# Point defects in crystals that contain oxygen: maximum atomic spin moment and maximum gap near the Fermi level

Listed here are 12 point defects in crystals that contain oxygen, each with its maximum atomic spin moment and maximum gap near the Fermi level as calculated in VASP at the SCAN level. These calculations start from structures that had already been relaxed with r2SCAN.

```
crystal    crystal structure                                      defect  max. spin moment of an atom (μB)  max. gap near the Fermi level (eV)
SnSiO4                C222_1                  Bi-doped, cell of 24 atoms                               0.3                               1.997
SiGeN2O                   Cc                                      25% Ga                               0.3                               3.458
LiNbO3                   R3c                                      25% Te                               0.2                               2.059
Al2O3                    R-3  Al vacancy (site 2 of 3), cell of 39 atoms                               0.3                               6.344
ZrO2                P4_2/nmc                   P-doped, cell of 24 atoms                               0.3                               1.579
LiIO3                   P6_3                   W-doped, cell of 30 atoms                               0.2                               3.618
Ba2HfTiO6               P4mm            H interstitial, cell of 31 atoms                               0.5                               2.591
BiVO4               I4_1/amd                  Si-doped, cell of 36 atoms                               0.9                               1.674
NaNO2                   Imm2           Na interstitial, cell of 33 atoms                               0.2                               2.259
SiO2                  P3_221                  Al-doped, cell of 27 atoms                               0.2                               6.062
BiSbO4                  Cmmm                  Cl-doped, cell of 24 atoms                               0.2                               1.054
In2O3                   R-3c                                      25% Li                               0.4                               2.316
```

Knowing the maximum gap near the Fermi level of a crystal here does not tell you much about its maximum atomic spin moment, since the two are not related in any obvious way. The largest maximum gap near the Fermi level in the table belongs to the Al vacancy in Al2O3 (6.344 eV), and the smallest to Cl-doped BiSbO4 (1.054 eV).